**Density of states near the Fermi level and density for a set of crystals of space group P3m1: calculated values**

For 11 crystals of space group P3m1, the density of states near the Fermi level and density were calculated with PBEsol using GPAW. The results are collected in the following table. Unlike the other columns, the mean atomic mass is derived from the formula alone and was not calculated.

\begin{tabular}{lrrr}
\hline
crystal & mean atomic mass (u) & DOS within 0.2 eV of the Fermi level (states/eV per atom) & density (g/cm³) \\
\hline
InHgPt & 170.16 & 0.388 & 13.084 \\
Ti2TaW3 & 138.03 & 1.063 & 14.330 \\
InNiAuSn & 122.30 & 0.508 & 10.583 \\
Cu2AgSn2 & 94.48 & 0.341 & 8.630 \\
Ni2AgRh & 82.04 & 1.509 & 10.475 \\
ZrTiWN3 & 60.83 & 0.448 & 9.823 \\
Ni3Si5Bi & 58.39 & 0.253 & 6.415 \\
V4WCN4 & 45.56 & 0.308 & 8.494 \\
Ti2WSiC4 & 44.46 & 0.328 & 6.057 \\
BaSiBH & 44.31 & 0.093 & 4.736 \\
Al3NiCu & 40.64 & 0.199 & 4.814 \\
\hline
\end{tabular}

Crystals with a higher density tend to have a higher mean atomic mass as well, although the relation is not strict. The tendency does not hold for Ti2TaW3 and InHgPt: with 14.330 g/cm³ the density of Ti2TaW3 is higher than the 13.084 g/cm³ of InHgPt, while the mean atomic mass of Ti2TaW3, 138.03 u, is lower than that of InHgPt, 170.16 u.

The atoms of InHgPt occupy more room than those of Ti2TaW3 (21.60 Å³ against 15.99 Å³ per atom). This accounts for the lower density of InHgPt, even though its atoms are heavier. At the two ends of the range in density are BaSiBH, with 4.736 g/cm³, and Ti2TaW3, with 14.330 g/cm³.

The calculations give no indication of whether each of these crystals can be produced. Some of them have so far been described only in theory.